The table lists the formation energy and mean nearest-neighbour distance of 9 crystals that contain ruthenium, calculated with HSE06 in VASP.

```
crystal,structure,formation energy (eV/atom),mean nearest-neighbour distance (Å)
Sr2ScRuO6,C2/m,-2.6312,2.07
Ca2ScRuO6,C2/m,-2.6153,2.03
Ca2YRuO6,C2/m,-2.5765,2.05
Ca2LaRuO6,C2/m,-2.4753,2.07
Al2Ru,Fddd,-0.8898,2.56
Ga2Ru,Fddd,-0.5579,2.56
RuGe,CsCl type,-0.4110,2.60
NbCo2Ru,P4/mmm,0.1316,2.59
Co2RuMo,P4/mmm,0.3845,2.55
```

No crystal in the table exceeds the formation energy of Co2RuMo (0.3845 eV/atom), and none falls below that of Sr2ScRuO6 (-2.6312 eV/atom). A higher formation energy mostly goes with a larger mean nearest-neighbour distance. An exception is Co2RuMo: its formation energy is higher than that of RuGe (0.3845 eV/atom against -0.4110 eV/atom), yet its mean nearest-neighbour distance is smaller (2.55 Å against 2.60 Å). The mean formation energy is -2.5746 eV/atom for the 4 crystals that contain oxygen and -0.2685 eV/atom for all others.